## A table of net spin moment per atom and mean nearest-neighbour distance for crystals of space group P3m1

For 10 crystals of space group P3m1, the net spin moment per atom and mean nearest-neighbour distance were calculated with PBE+D3(BJ) using VASP, and the results are collected in the following table.

| crystal | net moment per atom (μB) | mean nearest-neighbour distance (Å) |
|---|---|---|
| NaIn2CuI8 | 0.0 | 3.0119 |
| Ti2VTe3Se3 | 0.1 | 2.5878 |
| VTeSe | 0.3 | 2.5665 |
| HfVSe3S | 0.2 | 2.5355 |
| V2W2TeSe7 | 0.1 | 2.5256 |
| VSbCl | 0.4 | 2.5100 |
| V2Pt3Se9S | 0.2 | 2.4996 |
| ZrHfVS6 | 0.1 | 2.4875 |
| VSnS4 | 0.2 | 2.4686 |
| VWMo2S8 | 0.1 | 2.3862 |

Of all the entries, NaIn2CuI8 reaches the largest mean nearest-neighbour distance and VWMo2S8 the smallest mean nearest-neighbour distance, at 3.0119 Å and 2.3862 Å respectively. Within this set, the mean nearest-neighbour distance and the net spin moment per atom do not follow each other in any clear way. For Ti2VTe3Se3, the mean nearest-neighbour distance is 2.5878 Å and the net spin moment per atom is 0.1 μB. For VTeSe, the mean nearest-neighbour distance is nearly the same at 2.5665 Å, while the net spin moment per atom is clearly different at 0.3 μB.